### Maximum zone-centre phonon frequency without LO shift and mean nearest-neighbour distance of crystals of space group P-6m2

We worked through 6 crystals of space group P-6m2 in the unnamed plane-wave code, computing the maximum zone-centre phonon frequency without LO shift and mean nearest-neighbour distance of each with PBEsol, and the results went into the table below.

| crystal | max. phonon at Γ, no LO shift (cm⁻¹) | mean nearest-neighbour distance (Å) |
|---|---|---|
| CuAgN | 544.20 | 1.969 |
| Ru2Mo3N5 | 616.05 | 2.091 |
| TiWN2 | 627.23 | 2.139 |
| CrNi3 | 325.57 | 2.441 |
| InAg4 | 178.62 | 2.876 |
| La3PbAs3S | 284.38 | 2.880 |

On the whole, maximum zone-centre phonon frequency without LO shift and mean nearest-neighbour distance pulled in opposite directions here. Where the maximum zone-centre phonon frequency without LO shift was higher, the mean nearest-neighbour distance was mostly smaller. One exception was TiWN2 against CuAgN. TiWN2 had the higher maximum zone-centre phonon frequency without LO shift (627.23 cm⁻¹ against 544.20 cm⁻¹), yet its mean nearest-neighbour distance was larger, 2.139 Å against 1.969 Å. The largest mean nearest-neighbour distance in the table belonged to La3PbAs3S (2.880 Å), and the smallest mean nearest-neighbour distance belonged to CuAgN (1.969 Å).